The table below holds defect formation energy, maximum shift of a host atom and outward shift of the neighbours for 7 point defects in crystals that contain germanium. All values were calculated with PBEsol using the unnamed plane-wave code.

| crystal | crystal structure | defect | defect formation energy (eV) | max. shift of a host atom (Å) | mean outward shift of neighbours (Å) |
|---|---|---|---|---|---|
| W2Si3Ge | Cmmm | Ge-on-Si antisite (next to 1 Ge, 4 Si and 5 W), cell of 24 atoms | 0.7 | 0.03 | 0.022 |
| TiPtGe | R3m | Pt-on-Ge antisite, −0.5% biaxial strain in the (111) plane, cell of 24 atoms | 2.4 | 0.13 | 0.101 |
| NiPdSiGe | P2_1/m | Ge-on-Pd antisite, cell of 32 atoms | 2.5 | 0.32 | 0.039 |
| Ta2SiGe | Pmm2 | Ge vacancy, cell of 31 atoms | 2.5 | 0.10 | -0.063 |
| Si3Ge | P3m1 | Ge vacancy (site 4 of 4), cell of 47 atoms | 3.2 | 0.55 | -0.504 |
| SrGeO3 | cubic perovskite | Ge-on-Sr antisite, cell of 40 atoms | 5.3 | 0.26 | 0.011 |
| Ge2SnN4 | P2_1/m | Ge vacancy (site 1 of 2), cell of 27 atoms | 9.2 | 0.52 | 0.107 |

The Ge vacancy in Ge2SnN4 has the highest defect formation energy in the table, 9.2 eV. The Ge-on-Si antisite in W2Si3Ge has the lowest, 0.7 eV. In most rows a higher defect formation energy goes with a larger maximum shift of a host atom. The Ge vacancy in Ta2SiGe and the Pt-on-Ge antisite in TiPtGe go against the trend. Defect formation energy: 2.5 eV and 2.4 eV. Maximum shift of a host atom: 0.10 Å and 0.13 Å, so the maximum shift of a host atom of the Ge vacancy in Ta2SiGe is smaller. Mean defect formation energy: 2.2 eV for the 4 crystals that contain silicon, 5.6 eV for the others. Defect energies: neutral defects, atoms exchanged with the pure elements.